# Films with (110) faces: electron affinity, ionisation energy and band gap

The electron affinity, ionisation energy and band gap of 8 films with (110) faces in this table come from LDA calculations in Quantum ESPRESSO. Before these calculations, each structure was relaxed with PBEsol.

```
crystal,crystal structure,film,electron affinity (eV),ionisation energy (eV),band gap (eV)
ScN(110),rock salt,9.5 Å,3.360,3.67,0.3
Si(110),diamond,"15.4 Å, H-capped",3.998,4.76,0.8
PbTe(110),rock salt,18.2 Å,4.331,4.92,0.6
In2AsP(110),–,"9 Å, P at the surface",4.484,5.28,0.8
CuCl(110),zinc blende,5.6 Å,4.173,5.63,1.5
In2Se3(110),Imm2,11.6 Å,5.002,6.07,1.1
TiSnS4(110),–,"8 Å, S at the surface",5.751,6.28,0.5
TiO2(110),rutile,13.0 Å,5.687,7.72,2.0
```

Where the ionisation energy is higher, the electron affinity is usually larger too. An exception: CuCl(110) has a higher ionisation energy than PbTe(110) (5.63 eV against 4.92 eV), while its electron affinity is smaller (4.173 eV against 4.331 eV). Of all crystals here, TiO2(110) has the highest ionisation energy and ScN(110) the lowest.